Computed band gap, mean nearest-neighbour distance and density of crystals of space group R32

Here are band gap, mean nearest-neighbour distance and density for 9 crystals of space group R32. The calculations used PBE and were carried out in CP2K. The mean atomic mass is derived from the formula, not from the calculations.

```
crystal	band gap (eV)	mean atomic mass (u)	mean nearest-neighbour distance (Å)	density (g/cm³)
Ta3Nb3Ge2	0.0	120.85	2.6611	11.61
GaInTe3	0.0	113.47	2.8859	5.97
TaNb2N3	0.0	68.13	2.2306	10.31
Ta2CuAgO6	0.7	62.93	2.0416	8.92
KLiTa2O6	2.5	50.39	2.0934	6.84
Sc2NbPbO6	0.0	48.60	2.0295	6.06
ScInO3	2.7	41.55	2.1206	5.44
ScGaO3	3.6	32.54	2.0151	4.88
ScAlO3	4.3	23.99	1.9723	3.86
```

A larger band gap tends to go with a lower mean atomic mass. Ta2CuAgO6 and Sc2NbPbO6 are one exception to this. The band gap of Ta2CuAgO6 is larger (0.7 eV against 0.0 eV). Its mean atomic mass is higher (62.93 u against 48.60 u). The 3 crystals that contain niobium have a mean band gap of 0.0 eV. The others have a mean of 2.3 eV. In ScAlO3 4.3 eV, ScGaO3 3.6 eV, ScInO3 2.7 eV, one element goes down its group of the periodic table. The band gap decreases steadily along the series.

These calculations do not show whether each crystal can be made. Some of them exist only on paper.